## Oxygen-doped crystals: distance to the site's neighbours and change in volume per atom

For 10 oxygen-doped crystals, the distance to the site's neighbours and change in volume per atom were calculated with PBE using VASP, and the results are collected in the table below.

| crystal | crystal structure | defect | mean distance to neighbours (Å) | change in volume (%) |
|---|---|---|---|---|
| TaNbC2 | P-6m2 | O-doped, cell of 32 atoms | 2.224 | 0.0 |
| Zr3Si3N8 | R3 | O-doped, cell of 28 atoms | 2.008 | -0.1 |
| GaP | zinc blende | O-doped, cell of 32 atoms | 2.164 | -2.2 |
| WMoN2 | P3m1 | O-doped, cell of 32 atoms | 2.289 | 0.4 |
| In2S3 | R-3c | O-doped, cell of 30 atoms | 2.380 | -2.6 |
| InAlN2 | R-3m | O-doped, cell of 28 atoms | 2.276 | 1.7 |
| Si | diamond | O-doped, cell of 54 atoms | 2.237 | -1.4 |
| HfN | rock salt | O-doped, cell of 54 atoms | 2.345 | 0.1 |
| Hf3Si3N8 | R3 | O-doped, cell of 28 atoms | 1.923 | 2.0 |
| TaWMoN3 | P3m1 | O-doped, cell of 24 atoms | 2.338 | 1.9 |

The largest change in volume per atom here is that of O-doped Hf3Si3N8, 2.0 %, and the smallest is found for O-doped In2S3, -2.6 %. In this table there is no clear relation between the change in volume per atom and the distance to the site's neighbours. The mean change in volume per atom is 1.0 % among the 6 crystals that contain nitrogen and -1.6 % among the remainder.